### Calculated density and mean nearest-neighbour distance for crystals of space group I4/mmm

Calculations with PET-OMAD-S in UPET give the density and mean nearest-neighbour distance of 10 crystals of space group I4/mmm. The table collects the results. The mean atomic mass depends only on the formula. It is therefore not an outcome of the calculations.

| crystal | density (g/cm³) | mean atomic mass (u) | mean nearest-neighbour distance (Å) |
|---|---|---|---|
| Mg2ZnO3 | 4.72 | 27.00 | 2.106 |
| Sr2MoO4 | 5.79 | 47.88 | 2.113 |
| V2S5 | 2.21 | 37.45 | 2.181 |
| V2Se5 | 3.55 | 70.96 | 2.302 |
| SrCo2Si2 | 5.48 | 52.33 | 2.426 |
| YCu2Si2 | 5.92 | 54.43 | 2.482 |
| BaRh2As2 | 7.89 | 98.60 | 2.627 |
| Al3W | 7.38 | 66.20 | 2.688 |
| LiAu2Sb2 | 8.78 | 128.88 | 2.894 |
| SrSnBi2 | 8.63 | 156.07 | 3.431 |

Of all entries, SrSnBi2 has the largest mean nearest-neighbour distance (3.431 Å). At the other end stands Mg2ZnO3, with 2.106 Å. A trend is visible. Crystals with a higher mean atomic mass mostly show a larger mean nearest-neighbour distance. Compare V2Se5 and YCu2Si2. The mean atomic mass of V2Se5 is higher, at 70.96 u against 54.43 u. Yet its mean nearest-neighbour distance is smaller: 2.302 Å against 2.482 Å.